Calculated Debye temperature and density of states near the Fermi level across crystals with the half-Heusler structure

Listed below are 8 crystals with the half-Heusler structure, each with its Debye temperature and density of states near the Fermi level as calculated with LDA in Quantum ESPRESSO.

```
crystal  elastic Debye temperature (K)  DOS within 0.2 eV of the Fermi level (states/eV per atom)
LiAlGe                             503                                                      0.030
RuMoSi                             430                                                      0.174
ScCuSn                             384                                                      0.158
RuWSi                              376                                                      0.136
CoPtSi                             373                                                      0.473
NbRuSi                             366                                                      1.181
PtIrSi                             347                                                      0.281
VRuSi                              335                                                      1.527
```

Where the density of states near the Fermi level is higher, the Debye temperature is usually lower. For RuMoSi, the density of states near the Fermi level of 0.174 states/eV per atom exceeds the 0.136 states/eV per atom of RuWSi, yet its Debye temperature is higher, 430 K against 376 K, contrary to the trend. Averaged over the 4 crystals that contain ruthenium, the density of states near the Fermi level comes to 0.754 states/eV per atom, while the others average 0.235 states/eV per atom.